## Summary of ionisation energy, minimum direct gap and mean nearest-neighbour distance across films with (100) faces

Entries: 7 films with (100) faces. Columns: ionisation energy, minimum direct gap and mean nearest-neighbour distance, as calculated with PBE+D3 in CP2K.

```
crystal	crystal structure	film	ionisation energy (eV)	minimum direct gap (eV)	mean nearest-neighbour distance (Å)
LaCuSeO(100)	P4/nmm	8.1 Å	3.59	1.43	2.35
BAsO4(100)	I-4	9.0 Å	8.50	2.94	1.52
AlNO4(100)	I-4	6.9 Å	6.90	2.35	1.41
SnO2(100)	rutile	11.9 Å	8.12	1.01	2.08
Bi2SO2(100)	I4/mmm	3.8 Å	5.11	1.64	2.30
Al2O3(100)	C2/m	11.6 Å	6.93	4.55	1.79
Si2Ge3C(100)	Imm2	3.6 Å	4.78	0.25	2.12
```

Where the mean nearest-neighbour distance is larger, the ionisation energy is lower in most cases. The comparison between SnO2(100) and AlNO4(100) breaks the pattern. The mean nearest-neighbour distance is 2.08 Å for SnO2(100) and 1.41 Å for AlNO4(100), but the ionisation energy of SnO2(100), 8.12 eV, is higher than the 6.90 eV found for AlNO4(100). The ionisation energy spans 3.59 eV (LaCuSeO(100)) to 8.50 eV (BAsO4(100)).